Table of outward shift of the neighbours and defect formation energy for niobium vacancies

Using PBEsol in VASP, we calculate the outward shift of the neighbours and defect formation energy for each of 7 niobium vacancies. The table shows the values.

```
crystal,crystal structure,defect,mean outward shift of neighbours (Å),defect formation energy (eV)
TaNb5As6,P-6m2,"Nb vacancy (site 2 of 3), cell of 35 atoms",-0.06,4.1
Ta2NbC3,I4/mmm,"Nb vacancy, cell of 29 atoms",0.02,4.3
Nb2AsP,Cm,"Nb vacancy (site 1 of 4), cell of 23 atoms",-0.05,4.3
NbVC,P3m1,"Nb vacancy, cell of 26 atoms",0.06,4.5
TaNb3P4,Cm,"Nb vacancy (site 1 of 3), cell of 23 atoms",-0.04,4.9
TaNb5C6,P-6,"Nb vacancy (site 4 of 4), cell of 35 atoms",0.42,6.5
YScNb2O8,P2,"Nb vacancy (4-fold site), cell of 23 atoms",0.43,16.9
```

The outward shift of the neighbours is largest for the Nb vacancy in YScNb2O8, at 0.43 Å, and smallest for the Nb vacancy in TaNb5As6, at -0.06 Å. Sorting the rows by defect formation energy shows that the outward shift of the neighbours mostly grows along with it, so a higher defect formation energy tends to mean a larger outward shift of the neighbours. The Nb vacancy in TaNb3P4 and the Nb vacancy in Ta2NbC3 go against this tendency: the Nb vacancy in TaNb3P4 has the higher defect formation energy (4.9 eV against 4.3 eV), yet its outward shift of the neighbours is smaller, -0.04 Å against 0.02 Å. Each defect is neutral, and its energy counts atoms exchanged with the pure elements.